Crystals of space group Pmm2 that contain carbon and their calculated lattice parameter c, Fermi velocity and lattice parameter b

For 7 crystals of space group Pmm2 that contain carbon, the lattice parameter c, Fermi velocity and lattice parameter b given here were obtained from LDA calculations carried out with VASP 6.6.1. The mean atomic mass is fixed by the formula of each crystal and is therefore not a calculated quantity.

<table>
<tr><th>crystal</th><th>c (Å)</th><th>mean Fermi velocity (×10⁵ m/s)</th><th>mean atomic mass (u)</th><th>b (Å)</th></tr>
<tr><td>NbCrSiC</td><td>6.44</td><td>2.4</td><td>46.25</td><td>2.726</td></tr>
<tr><td>NbMoSiC</td><td>6.55</td><td>4.0</td><td>57.24</td><td>2.845</td></tr>
<tr><td>NbWSiC</td><td>6.55</td><td>4.1</td><td>79.21</td><td>2.852</td></tr>
<tr><td>TaSiC2</td><td>6.13</td><td>3.8</td><td>58.26</td><td>2.855</td></tr>
<tr><td>TaNbSiC</td><td>6.50</td><td>2.9</td><td>78.49</td><td>3.016</td></tr>
<tr><td>HfSiC2</td><td>6.06</td><td>6.1</td><td>57.65</td><td>3.025</td></tr>
<tr><td>SiSnC2</td><td>7.29</td><td>6.7</td><td>42.70</td><td>3.027</td></tr>
</table>

The Fermi velocity is highest for SiSnC2, at 6.7 ×10⁵ m/s, and lowest for NbCrSiC, at 2.4 ×10⁵ m/s. There is a general tendency for the Fermi velocity to be higher in crystals whose lattice parameter b is larger.

TaNbSiC and NbMoSiC go against this: TaNbSiC has the larger lattice parameter b of the two (3.016 Å against 2.845 Å), yet its Fermi velocity is lower (2.9 ×10⁵ m/s against 4.0 ×10⁵ m/s). For the 4 crystals that contain niobium, the mean Fermi velocity comes to 3.3 ×10⁵ m/s, and for the others to 5.5 ×10⁵ m/s. TaNbSiC and SiSnC2 nearly match in lattice parameter b, at 3.016 Å and 3.027 Å, but not in Fermi velocity, where they give 2.9 ×10⁵ m/s and 6.7 ×10⁵ m/s.